## Table of formation energy and lattice parameter a: crystals with the rock-salt structure

Here we compare 9 crystals with the rock-salt structure by their formation energy and lattice parameter a. The values are not measured but calculated, with PET-OMat-S in UPET 0.3.1.

| crystal | formation energy (eV/atom) | a (Å) |
|---|---|---|
| VH | −0.17 | 3.9494 |
| WP | 0.35 | 4.9789 |
| HgS | 0.04 | 5.5795 |
| RuSi | 0.04 | 4.8879 |
| FeSi | 0.26 | 4.6806 |
| ThN | −1.63 | 5.1726 |
| CoSi | 0.11 | 4.6716 |
| MnN | −0.28 | 4.0626 |
| AgCl | −0.57 | 5.6031 |

Looking down the column for lattice parameter a, we find the largest value for AgCl (5.6031 Å) and the smallest for VH (3.9494 Å). Ordering the crystals by formation energy does not bring any evident order to their lattice parameter a.